Results for crystals of space group Cmmm: mean nearest-neighbour distance and degree of spin polarisation near the Fermi level

This table gives calculated values of the mean nearest-neighbour distance and degree of spin polarisation near the Fermi level for 8 crystals of space group Cmmm. All values come from PBEsol calculations run in SIESTA 5.4.2.

| crystal | mean nearest-neighbour distance (Å) | degree of spin polarisation (%) |
|---|---|---|
| MnCu3 | 2.5394 | 32 |
| NbVO4 | 1.9708 | 83 |
| Fe4Co5Ni | 2.4150 | 65 |
| VCrO4 | 1.8975 | 96 |
| VAlSe2O2 | 2.0597 | 67 |
| Fe2Ni2O | 1.9652 | 59 |
| Mn3Zn2Au | 2.6435 | 64 |
| MnAg3 | 2.8277 | 41 |

The mean nearest-neighbour distance ranges from 1.8975 Å for VCrO4 to 2.8277 Å for MnAg3. The degree of spin polarisation near the Fermi level and the mean nearest-neighbour distance tend to move in opposite directions in this table, although not every pair of crystals follows the pattern. One exception is Fe4Co5Ni, whose degree of spin polarisation near the Fermi level of 65 % is higher than the 59 % of Fe2Ni2O, whilst its mean nearest-neighbour distance, 2.4150 Å, is larger than 1.9652 Å.